I calculated the density, volume per atom and Fermi velocity of 8 crystals of three elements with SCAN in VASP, and the table below lists the results. The mean atomic mass is fixed by the formula, so it is not part of the calculated results.

```
crystal                mean atomic mass (u)  density (g/cm³)  volume per atom (Å³)  mean Fermi velocity (×10⁵ m/s)
NiPtRu2 (P3m1)                       113.98            14.45                  13.1                             3.4
TaGa2Ni (I4/mmm)                      94.77            11.00                  14.3                             2.3
InNiBi (half-Heusler)                127.50             9.91                  21.4                             7.7
Hg2TeS (P4/mmm)                      140.21             9.61                  24.2                             7.2
TiTaSi2 (Pmmm)                        71.25             7.90                  15.0                             5.8
HfTiSi2 (Pmmm)                        70.63             7.39                  15.9                             5.0
Nb2AlC (R3m)                          56.20             6.47                  14.4                             5.2
NbOF2 (P4/mmm)                        36.73             3.71                  16.4                             4.0
```

On the whole the Fermi velocity goes up with the volume per atom, with some exceptions. NbOF2 and TiTaSi2 do not fit the trend: volume per atom 16.4 Å³ against 15.0 Å³, yet Fermi velocity 4.0 ×10⁵ m/s against 5.8 ×10⁵ m/s, so the Fermi velocity of NbOF2 is lower. The volume per atom of Hg2TeS, 24.2 Å³, is the largest volume per atom here, while that of NiPtRu2, 13.1 Å³, is the smallest volume per atom. For TaGa2Ni and Nb2AlC the volume per atom is almost the same (14.3 Å³, 14.4 Å³). The Fermi velocity is not: 2.3 ×10⁵ m/s for TaGa2Ni, 5.2 ×10⁵ m/s for Nb2AlC.